**Fermi velocities of crystals with the rock-salt structure that contain nitrogen**

The Fermi velocities of 6 crystals with the rock-salt structure that contain nitrogen were calculated with r2SCAN, using VASP 6.6.1, and are given in the table. Before these runs, each structure was relaxed with PBEsol. Mean atomic mass is taken from the formula alone.

```
crystal  mean Fermi velocity (×10⁵ m/s)  mean atomic mass (u)
TaN                                10.3                 97.48
MoN                                 6.3                 54.98
VN                                  4.5                 32.47
TiN                                 7.5                 30.94
NbN                                 9.1                 53.46
HfN                                11.2                 96.25
```

Fermi velocity tends to be higher where mean atomic mass is higher. One exception: the mean atomic mass of TaN is higher than that of HfN, 97.48 u against 96.25 u, yet its Fermi velocity, 10.3 ×10⁵ m/s, is lower than 11.2 ×10⁵ m/s. The Fermi velocity of HfN, 11.2 ×10⁵ m/s, is the highest in the table. That of VN, 4.5 ×10⁵ m/s, is the lowest.